Table of maximum shift of a host atom and density of states near the Fermi level for point defects in crystals that contain germanium

Calculations with GFN1-xTB in tblite 0.8.0 yield the maximum shift of a host atom and density of states near the Fermi level of 9 point defects in crystals that contain germanium, which the table collects.

```
crystal    crystal structure                                             defect  max. shift of a host atom (Å)  DOS within 0.4 eV of the Fermi level (states/eV per atom)
Si3Ge3SnC               P3m1         Ge vacancy (site 2 of 3), cell of 31 atoms                          0.265                                                       0.25
Si2Ge5Sn                P3m1         Ge vacancy (site 2 of 5), cell of 31 atoms                          0.902                                                       0.10
SiGe7                     Cm         Ge vacancy (site 5 of 7), cell of 31 atoms                          0.162                                                       0.26
Ge3C                   P-4m2  C-on-Ge antisite (next to 4 Ge), cell of 32 atoms                          0.299                                                       0.07
GeC                     Imm2         Ge vacancy (site 2 of 3), cell of 29 atoms                          0.251                                                       0.15
Si4Ge3Sn                P3m1        Si vacancy (next to 4 Ge), cell of 31 atoms                          0.124                                                       0.27
Ge7C                   P-43m                   C interstitial, cell of 33 atoms                          0.656                                                       0.23
Ge                     Pm-3m                   N interstitial, cell of 33 atoms                          0.179                                                       0.50
Si6Ge5C                 P3m1                   C interstitial, cell of 37 atoms                          0.374                                                       0.17
```

The maximum shift of a host atom ranges from 0.124 Å for the Si vacancy in Si4Ge3Sn to 0.902 Å for the Ge vacancy in Si2Ge5Sn. A larger maximum shift of a host atom is, for the most part, accompanied by a lower density of states near the Fermi level. The C interstitial in Ge7C and the C-on-Ge antisite in Ge3C depart from this pattern. The maximum shift of a host atom is larger for the C interstitial in Ge7C (0.656 Å) than for the C-on-Ge antisite in Ge3C (0.299 Å), yet the density of states near the Fermi level of the C interstitial in Ge7C, at 0.23 states/eV per atom, is higher than the 0.07 states/eV per atom found for the C-on-Ge antisite in Ge3C.